### Minimum direct gaps of crystals of space group C2/m

For this report, 11 crystals of space group C2/m were studied. Their minimum direct gaps, as calculated with AM05 in Quantum ESPRESSO, are shown in the table. The crystal structures used here had been relaxed beforehand with a different method, PBEsol. The mean atomic mass does not come from the calculations, since it is fixed by the chemical formula.

| crystal | minimum direct gap (eV) | mean atomic mass (u) |
|---|---|---|
| AgBiO2 | 1.9 | 87 |
| Ta2ZnO6 | 4.0 | 58 |
| Bi4PClO4 | 0.3 | 97 |
| Bi4PIO4 | 0.3 | 106 |
| GaInO3 | 1.4 | 47 |
| Sc2Ti2O7 | 3.9 | 27 |
| Sr2HfSnN4 | 1.3 | 66 |
| Na7LiO4 | 1.4 | 19 |
| Sr2ZrHfN4 | 0.7 | 63 |
| Al2Ga2GeO8 | 3.0 | 30 |
| Bi4PBrO4 | 0.3 | 101 |

Crystals with a larger minimum direct gap mostly have a lower mean atomic mass, although this is a tendency and not a strict rule. Ta2ZnO6 and Na7LiO4 go against this tendency. Ta2ZnO6 has the larger minimum direct gap of the two (4.0 eV against 1.4 eV), but its mean atomic mass (58 u) is higher than that of Na7LiO4 (19 u).

Likewise, AgBiO2 does not follow the pattern when it is compared with Sr2ZrHfN4. With 1.9 eV for AgBiO2 and 0.7 eV for Sr2ZrHfN4, AgBiO2 has the larger minimum direct gap, but its mean atomic mass is higher (87 u against 63 u). If the table is split, the 3 crystals that contain phosphorus give a mean minimum direct gap of 0.3 eV, and the remaining crystals give 2.2 eV. The calculations describe the crystals as they would be, but they do not show whether all of them can be made. Some exist only on paper.